# A table of density and maximum zone-centre phonon frequency without LO shift for crystals that contain tungsten

Here we have 11 crystals that contain tungsten, and for each one the density and maximum zone-centre phonon frequency without LO shift were calculated with SevenNet-l3i5, using SevenNet.

| crystal | structure | density (g/cm³) | max. phonon at Γ, no LO shift (cm⁻¹) |
|---|---|---|---|
| NbW | Cmmm | 13.5 | 182 |
| WMoO6 | Pmm2 | 5.4 | 925 |
| Al8NiCuW2 | P4/mmm | 5.5 | 418 |
| TiAlCo8W2 | P3m1 | 10.5 | 400 |
| RuWCN | P3m1 | 12.1 | 867 |
| NiPdW2 | Pmmm | 15.1 | 226 |
| CoNiW2 | Pmmm | 15.4 | 244 |
| CoWMoB2 | Cmmm | 11.4 | 709 |
| AlCuWMo | F-43m | 10.4 | 257 |
| TiTaW2Si4 | Pmm2 | 9.8 | 366 |
| PtIrW2 | Pmm2 | 20.4 | 181 |

Of all the crystals here, the density is highest for PtIrW2 (20.4 g/cm³) and lowest for WMoO6 (5.4 g/cm³). On the whole, the higher the maximum zone-centre phonon frequency without LO shift, the lower the density, as a rule rather than without fail. Compare RuWCN with TiTaW2Si4. The maximum zone-centre phonon frequency without LO shift is higher for RuWCN (867 cm⁻¹ against 366 cm⁻¹), but the density of RuWCN is higher (12.1 g/cm³ against 9.8 g/cm³). If you split the table, the 3 crystals that contain aluminium come to a mean density of 8.8 g/cm³, and the rest to 12.9 g/cm³.